The table lists the density, mean nearest-neighbour distance and formation energy of 8 crystals that contain zinc, calculated with SevenNet-l3i5 in SevenNet 0.13.0.

```
crystal	density (g/cm³)	mean nearest-neighbour distance (Å)	formation energy (eV/atom)
MgZn3O4 (P3m1)	4.77	1.9998	-1.74
Zn2CdO3 (C2)	5.84	2.0387	-1.28
ZnCdO2 (I4_1/amd)	7.22	2.1279	-1.12
Y2ZnPt (P4/mmm)	8.12	3.0557	-0.83
Zn7HgSe4S4 (Pm)	5.03	2.4101	-0.67
SrZn2Sb2 (P-3m1)	5.48	2.8597	-0.49
Zn2Sn2SeS3 (P3m1)	4.14	2.5101	-0.48
ZnAu (NiAs type)	11.27	2.6966	-0.19
```

Crystals with a larger mean nearest-neighbour distance mostly have a higher formation energy as well. Y2ZnPt and Zn2Sn2SeS3 go against this tendency: Y2ZnPt has the larger mean nearest-neighbour distance (3.0557 Å against 2.5101 Å), yet its formation energy is lower (-0.83 eV/atom against -0.48 eV/atom). MgZn3O4 shows the smallest mean nearest-neighbour distance, 1.9998 Å, and Y2ZnPt the largest, 3.0557 Å.